## Point defects in crystals that contain germanium: density of states near the Fermi level and maximum atomic spin moment

Using VASP with PBEsol, we computed the density of states near the Fermi level and maximum atomic spin moment of 7 point defects in crystals that contain germanium. The results are listed in the table.

| crystal | crystal structure | defect | DOS within 0.4 eV of the Fermi level (states/eV per atom) | max. spin moment of an atom (μB) |
|---|---|---|---|---|
| Mn6Ni16Ge7 | Fm-3m | Si-doped, cell of 29 atoms | 0.640 | 3.517 |
| MnAlGe | P4/nmm | Mn-on-Al antisite, cell of 24 atoms | 0.580 | 2.980 |
| Fe3Ge | Cu3Au type | Ge vacancy, cell of 31 atoms | 0.782 | 2.284 |
| FeNi2Ge | P4/mmm | 25% Bi | 0.944 | 2.095 |
| Fe2GeSn | P-6m2 | 11.1% Ga | 0.794 | 1.619 |
| VGe3 | Pm-3n | 12.5% Hf | 0.689 | 1.487 |
| Co4SiGe | Pmc2_1 | 12.5% Fe | 1.041 | 1.312 |

Co4SiGe with 12.5% Fe came out with the highest density of states near the Fermi level, 1.041 states/eV per atom, and the Mn-on-Al antisite in MnAlGe with the lowest density of states near the Fermi level, 0.580 states/eV per atom. When the crystals were compared, those with a larger maximum atomic spin moment mostly had a lower density of states near the Fermi level. The trend was broken by FeNi2Ge with 25% Bi and VGe3 with 12.5% Hf: although the maximum atomic spin moment of FeNi2Ge with 25% Bi (2.095 μB) was larger than that of VGe3 with 12.5% Hf (1.487 μB), its density of states near the Fermi level (0.944 states/eV per atom) was higher than that of VGe3 with 12.5% Hf (0.689 states/eV per atom).